Calculated density of states near the Fermi level and net spin moment per atom are given for 6 crystals of space group Cmcm. The calculations used PBE and were run in FLEUR. Geometry relaxation had been carried out with PBEsol and was not repeated here. Unlike the other columns, the mean atomic mass is obtained from the formula and not computed.

| crystal | mean atomic mass (u) | DOS within 0.2 eV of the Fermi level (states/eV per atom) | net moment per atom (μB) |
|---|---|---|---|
| FeB | 33.3 | 0.8 | 0.6 |
| Fe2CoPt | 91.4 | 0.8 | 1.9 |
| Co | 58.9 | 1.1 | 1.6 |
| Fe2CoPd | 69.3 | 0.7 | 1.8 |
| GdGa | 113.5 | 0.8 | 3.8 |
| Fe2CoNi | 57.3 | 0.9 | 1.9 |

A higher mean atomic mass mostly goes with a larger net spin moment per atom in this set. Fe2CoPd and Fe2CoNi do not follow this tendency. Fe2CoPd has the higher mean atomic mass (69.3 u against 57.3 u), but its net spin moment per atom (1.8 μB) is smaller than that of Fe2CoNi (1.9 μB). In this table the net spin moment per atom is largest for GdGa and smallest for FeB, with values of 3.8 μB and 0.6 μB.